## The maximum zone-centre phonon frequency without LO shift, Young's modulus and formation energy of crystals that contain nitrogen from calculation

Calculations with SevenNet-0+D3(BJ) in SevenNet gave the maximum zone-centre phonon frequency without LO shift, Young's modulus and formation energy for 11 crystals that contain nitrogen, which are tabulated below.

<table>
<tr><th>crystal</th><th>max. phonon at Γ, no LO shift (cm⁻¹)</th><th>Young's modulus (GPa)</th><th>formation energy (eV/atom)</th></tr>
<tr><td>Sc6GaN7 (Immm)</td><td>685.6</td><td>301</td><td>−1.8619</td></tr>
<tr><td>Sc6AlN7 (Immm)</td><td>711.4</td><td>298</td><td>−1.9892</td></tr>
<tr><td>BaTaNO2 (P4mm)</td><td>623.2</td><td>231</td><td>−2.4495</td></tr>
<tr><td>Sc4InN5 (Immm)</td><td>604.1</td><td>263</td><td>−1.6824</td></tr>
<tr><td>Si4SN4O (Cm)</td><td>1006.3</td><td>185</td><td>−1.3908</td></tr>
<tr><td>Lu2InN3 (Immm)</td><td>512.7</td><td>215</td><td>−1.3745</td></tr>
<tr><td>Y2InN3 (Immm)</td><td>474.3</td><td>194</td><td>−1.2279</td></tr>
<tr><td>TaNbN2 (Imm2)</td><td>562.8</td><td>406</td><td>−1.1100</td></tr>
<tr><td>Mg4Si3GeN8 (P1)</td><td>918.9</td><td>227</td><td>−1.1952</td></tr>
<tr><td>Sc4AlN5 (C2/m)</td><td>669.3</td><td>302</td><td>−1.9386</td></tr>
<tr><td>TiSiN2O (Cc)</td><td>914.3</td><td>101</td><td>−1.7722</td></tr>
</table>

Among these crystals, the maximum zone-centre phonon frequency without LO shift was highest for Si4SN4O, with 1006.3 cm⁻¹, and lowest for Y2InN3, with 474.3 cm⁻¹. We found no systematic connection between the Young's modulus and the maximum zone-centre phonon frequency without LO shift here. For BaTaNO2 and Mg4Si3GeN8, the Young's modulus was almost equal (231 GPa against 227 GPa), whereas the maximum zone-centre phonon frequency without LO shift differed clearly (623.2 cm⁻¹ against 918.9 cm⁻¹).

Calculations of this kind did not establish whether all of these crystals can be made, and some exist only on paper.